### Table of work function and density of states near the Fermi level for films with (100) faces

This page collects work function and density of states near the Fermi level for 8 films with (100) faces. All values come from HSEsol calculations in the unnamed plane-wave code. All structures come from a prior relaxation with r2SCAN.

```
crystal        crystal structure    film  work function (eV)  DOS within 0.2 eV of the Fermi level (states/eV per atom)
Ca2CuO3(100)                Immm   8.1 Å                 3.4                                                       0.20
Nb2Ni(100)                I4/mcm   6.2 Å                 3.5                                                       0.86
Nb8In(100)                I4/mmm  19.7 Å                 3.9                                                       0.83
Ti2In5(100)               P4/mbm   9.9 Å                 4.0                                                       0.59
InSnBi(100)                 I4mm   3.6 Å                 4.1                                                       0.47
BaPt4Si4(100)               I4/m  16.9 Å                 4.2                                                       0.22
CrAl(100)                 P4/nmm  11.9 Å                 4.3                                                       0.41
Ta2Ni3(100)               P4/nmm   4.7 Å                 4.3                                                       0.69
```

Sorting by work function does not bring the density of states near the Fermi level values into any clear order. At the top of the range for density of states near the Fermi level stands Nb2Ni(100) with 0.86 states/eV per atom. At the bottom stands Ca2CuO3(100) with 0.20 states/eV per atom.